# Elemental crystals: volume per atom and density of states near the Fermi level

In this exercise we examine 7 elemental crystals. The table reports their volume per atom and density of states near the Fermi level, each calculated with revPBE as implemented in GPAW.

<table>
<tr><th>crystal</th><th>structure</th><th>volume per atom (Å³)</th><th>DOS within 0.2 eV of the Fermi level (states/eV per atom)</th></tr>
<tr><td>Fe</td><td>fcc</td><td>10.98</td><td>1.57</td></tr>
<tr><td>Cu</td><td>fcc</td><td>12.37</td><td>0.31</td></tr>
<tr><td>Tl</td><td>hcp</td><td>32.69</td><td>0.47</td></tr>
<tr><td>In</td><td>I4/mmm</td><td>28.14</td><td>0.47</td></tr>
<tr><td>Mn</td><td>fcc</td><td>10.98</td><td>1.51</td></tr>
<tr><td>Sn</td><td>I4/mmm</td><td>28.49</td><td>0.55</td></tr>
<tr><td>Sn</td><td>diamond</td><td>37.44</td><td>0.08</td></tr>
</table>

The highest density of states near the Fermi level in the table belongs to Fe (1.57 states/eV per atom), the lowest to Sn (diamond) (0.08 states/eV per atom). The density of states near the Fermi level and the volume per atom tend to move in opposite directions: where the density of states near the Fermi level is higher, the volume per atom is mostly smaller. The tendency does not hold in every case. Compare Sn (I4/mmm) and Cu: the former has the higher density of states near the Fermi level (0.55 states/eV per atom against 0.31 states/eV per atom), but its volume per atom is larger (28.49 Å³ against 12.37 Å³).